Electron affinity, ionisation energy and band gap calculated for films that contain oxygen

For 6 films that contain oxygen we have calculated the electron affinity, ionisation energy and band gap with PBE+D3(BJ), using CP2K, and the results are collected in the following table. Before these calculations were made, the structures were relaxed with r2SCAN, a different method.

```
crystal          crystal structure    film  electron affinity (eV)  ionisation energy (eV)  band gap (eV)
Si2N2O(110)                 Cmc2_1   9.4 Å                     3.0                     6.7           3.64
Mg2Ge3O8(100)                 C2/m   4.9 Å                     2.1                     5.2           3.09
Zn2CuAs2O8(001)                P-1  12.6 Å                     5.6                     7.7           2.12
SrBiClO2(100)                 Cmcm   8.5 Å                     4.2                     5.7           1.53
K2O(110)              antifluorite  11.2 Å                     1.4                     2.5           1.12
Ca4P2O(100)                 I4/mmm   9.0 Å                     2.0                     2.9           0.98
```

Of all the crystals in the table, Zn2CuAs2O8(001) has the largest electron affinity, 5.6 eV, and K2O(110) the smallest, 1.4 eV. The electron affinity tends to follow the ionisation energy. Crystals whose ionisation energy is higher mostly show a larger electron affinity, though not in every case. Compare Si2N2O(110) with SrBiClO2(100). The ionisation energy is 6.7 eV for Si2N2O(110) and 5.7 eV for SrBiClO2(100), so that of Si2N2O(110) is higher. Even so, the electron affinity of Si2N2O(110), 3.0 eV, is smaller than that of SrBiClO2(100), 4.2 eV.